Calculated density, mean nearest-neighbour distance, effective electron mass and formation energy of crystals that contain oxygen

For 17 crystals that contain oxygen, the density, mean nearest-neighbour distance, effective electron mass and formation energy were calculated with r2SCAN+D3(BJ)-ATM in the unnamed code. The results are given in the following table.

| crystal | density (g/cm³) | mean nearest-neighbour distance (Å) | electron mass (mₑ) | formation energy (eV/atom) |
|---|---|---|---|---|
| HfZnO3 (R-3) | 8.46 | 2.03 | 0.409 | -2.843 |
| Bi4Se3O3 (C2) | 7.81 | 2.33 | 0.320 | -0.721 |
| Ba2TaAlO6 (Fm-3m) | 7.63 | 2.14 | 0.920 | -3.345 |
| LaGaO3 (R-3c) | 7.27 | 2.06 | 0.486 | -3.010 |
| La3YAl4O12 (Im-3m) | 6.32 | 2.03 | 0.536 | -3.636 |
| InHO (Fddd) | 6.18 | 2.02 | 0.511 | -0.892 |
| NbGaO4 (P2/c) | 5.95 | 1.91 | 1.079 | -2.588 |
| MgZn2Cd3O6 (P31m) | 5.89 | 2.01 | 0.167 | -1.570 |
| Zr3HfO8 (C222) | 5.65 | 2.06 | 0.651 | -3.732 |
| ZrGeO4 (P2/c) | 5.16 | 1.90 | 1.437 | -2.658 |
| AlGaI6O18 (P3) | 5.14 | 1.82 | 0.802 | -0.859 |
| YV2GaO8 (I-4) | 5.02 | 1.80 | 3.531 | -2.678 |
| YV2AlO8 (I-4) | 4.58 | 1.79 | 4.265 | -2.885 |
| KLiNb2O6 (R3) | 4.40 | 1.98 | 1.162 | -2.752 |
| As4S3O3 (C2) | 3.57 | 1.94 | 0.587 | -0.674 |
| Si2CO6 (C222) | 2.65 | 1.47 | 0.540 | -2.251 |
| H16C11O2 (P-1) | 1.28 | 1.15 | 1.002 | -0.198 |

The density ranges from 1.28 g/cm³ for H16C11O2 to 8.46 g/cm³ for HfZnO3. A tendency is apparent: where the mean nearest-neighbour distance is larger, the density is usually higher as well. One exception is Zr3HfO8, compared with InHO. Although the mean nearest-neighbour distance of Zr3HfO8 is larger (2.06 Å against 2.02 Å), its density (5.65 g/cm³) is lower than that of InHO (6.18 g/cm³).